Each row of the table is one of 17 crystals of space group R3m. The columns hold density and mean nearest-neighbour distance. These were obtained from calculations with SevenNet-l3i5 in SevenNet 0.13.0.

```
crystal      density (g/cm³)  mean nearest-neighbour distance (Å)
SiSn3                   5.02                               2.6857
AlIn3Sb2P2              4.75                               2.6468
Cu4Ag3Pt               10.88                               2.6268
AlCuAg                  7.25                               2.6259
Ga6InSb5As2             5.34                               2.6119
Ga5Sb4As                5.39                               2.6069
Ga3In4As7               5.21                               2.5670
AlGaIn2As4              4.87                               2.5518
Cd2PCl                  4.08                               2.5457
AlInAsP                 4.16                               2.4926
LiFe6Ge3Sn              7.46                               2.4769
Si3Sn                   3.52                               2.4438
TaVCN                  10.56                               2.1167
Zn3AlInO6               5.48                               1.9786
TaSiC2                  7.79                               1.9632
InCuO3                  6.42                               1.9591
AlBPN                   3.00                               1.7522
```

The density is highest for Cu4Ag3Pt (10.88 g/cm³) and lowest for AlBPN (3.00 g/cm³). In this table, the mean nearest-neighbour distance and the density show no clear relation.